### Computed electron affinity and minimum direct gap for films that contain gallium

We calculated the electron affinity and minimum direct gap of 11 films that contain gallium with PBEsol, running the calculations in SIESTA. The table gathers the results. The structures used here were relaxed beforehand with PBE, another method.

```
crystal           crystal structure   film  electron affinity (eV)  minimum direct gap (eV)
Ga3SbAsP(11-20)                P3m1  6.2 Å                     4.6                      0.4
AlGa2Sb3(11-20)                P3m1  8.8 Å                     3.8                      1.1
GaInAsP(11-20)                  R3m  8.3 Å                     3.8                      1.3
AlGaAsN(11-20)                  R3m  3.5 Å                     3.3                      2.2
Ga5Sb3As2(11-20)                R3m  4.3 Å                     3.7                      1.5
GaAs(110)               zinc blende  4.1 Å                     3.6                      1.8
GaInO3(0001)                    R-3  4.8 Å                     4.1                      1.3
GaAlAs2(11-20)                 P3m1  8.1 Å                     3.7                      1.7
Al2Ga3SbAs4(010)               Imm2  4.1 Å                     3.7                      1.2
Ga3AlAs4(11-20)                P3m1  8.1 Å                     3.8                      1.6
AlGaWO6(100)                P-42_1m  9.2 Å                     6.2                      1.3
```

The largest electron affinity belongs to AlGaWO6(100) (6.2 eV), the smallest to AlGaAsN(11-20) (3.3 eV). In this table, minimum direct gap and electron affinity tend to pull against each other, with a larger minimum direct gap in most cases pairing with a smaller electron affinity. Ga3AlAs4(11-20) and Al2Ga3SbAs4(010) run against this tendency. Ga3AlAs4(11-20) has the larger minimum direct gap of the two (1.6 eV and 1.2 eV), while its electron affinity is larger (3.8 eV and 3.7 eV). A mean electron affinity of 3.8 eV for the 8 crystals that contain arsenic stands against 4.7 eV for all the others.